### Defect formation energy and outward shift of the neighbours across point defects in crystals that contain aluminium, calculated values

Below are the defect formation energy and outward shift of the neighbours for 16 point defects in crystals that contain aluminium. All values come from PBEsol calculations that I ran in VASP.

| crystal | crystal structure | defect | defect formation energy (eV) | mean outward shift of neighbours (Å) |
|---|---|---|---|---|
| Al2SiO5 | Pnma | O vacancy (next to 1 Si), cell of 31 atoms | 6.3 | −0.253 |
| Al2GaN3 | P3m1 | N vacancy (next to 4 Al), cell of 23 atoms | 5.6 | −0.017 |
| Al5GaP6 | P3m1 | Al vacancy (site 5 of 5), cell of 35 atoms | 5.0 | −0.178 |
| Al2AsP | R3m | Al vacancy (next to 3 As and 1 P), +1% biaxial strain in the (0001) plane, cell of 63 atoms | 4.3 | −0.187 |
| Al3GaP4 | Cm | P vacancy (site 2 of 4), cell of 31 atoms | 3.7 | −0.159 |
| Al3Ga4As7 | C2 | Al vacancy (site 1 of 2), cell of 27 atoms | 3.7 | −0.292 |
| Ti3Al8Mo | Imm2 | Al vacancy (site 4 of 8), cell of 23 atoms | 2.3 | −0.044 |
| LiAl2Rh | Heusler | Al vacancy, cell of 31 atoms | 2.2 | −0.105 |
| Al4Sb3As | I-42m | Sb-on-Al antisite, cell of 32 atoms | 1.8 | 0.256 |
| Ti2AlMo | Heusler | Mo-on-Ti antisite, cell of 32 atoms | 0.4 | −0.028 |
| AlGa2In2P5 | R3m | In-on-Ga antisite (site 1 of 2), cell of 30 atoms | 0.3 | 0.137 |
| Al5Rh4Ir | P4/m | Ir-on-Rh antisite, cell of 30 atoms | 0.3 | 0.008 |
| Ti2AlPt2As | Pmn2_1 | As-on-Al antisite, cell of 24 atoms | 0.3 | 0.002 |
| AlGaAsP | Pmm2 | As-on-P antisite, cell of 32 atoms | 0.2 | 0.066 |
| AlAg | R-3m | Ag-on-Al antisite, cell of 32 atoms | −0.2 | 0.022 |
| TiTaAl3Co3 | P-4m2 | Ti-on-Ta antisite, cell of 32 atoms | −0.8 | −0.019 |

Crystals with a larger outward shift of the neighbours tend to have a lower defect formation energy, though not in every case. An example against the trend: the Sb-on-Al antisite in Al4Sb3As has a larger outward shift of the neighbours than the Ti-on-Ta antisite in TiTaAl3Co3, 0.256 Å compared with −0.019 Å, and still a higher defect formation energy, 1.8 eV compared with −0.8 eV. The outward shift of the neighbours ranges from −0.292 Å for the Al vacancy in Al3Ga4As7 to 0.256 Å for the Sb-on-Al antisite in Al4Sb3As.

The defect energies apply to neutral defects and to atoms exchanged with the pure elements.